Calculated with HSE06@PBE in GPAW 26.7.0, the band gap, electron affinity and ionisation energy of 7 films with (001) faces that contain oxygen are collected in the table below. Before these calculations, all structures were relaxed with PBEsol.

```
crystal	crystal structure	film	band gap (eV)	electron affinity (eV)	ionisation energy (eV)
MgSiO3(001)	C2/c	4.9 Å	5.1	2.0	7.122
Ge3Sn2O10(001)	–	7 Å, Sn at the surface	1.9	5.2	7.069
SiO2(001)	P4_12_12	10.6 Å	5.6	3.8	9.478
AlHO2(001)	Pa-3	11.9 Å	6.0	2.3	8.299
ZnO(001)	rock salt	6.4 Å	2.5	4.0	6.462
MgTa2O6(001)	P4_2/mnm	9.2 Å	4.6	4.3	8.874
YGaO3(001)	C2/m	6.0 Å	3.8	3.8	7.657
```

With 9.478 eV, SiO2(001) has the highest ionisation energy listed, while ZnO(001) has the lowest at 6.462 eV. Where the band gap is larger, the ionisation energy tends to be higher too. Against the tendency, MgSiO3(001) has a larger band gap than MgTa2O6(001) (5.1 eV against 4.6 eV) and still an ionisation energy that is lower, 7.122 eV against 8.874 eV.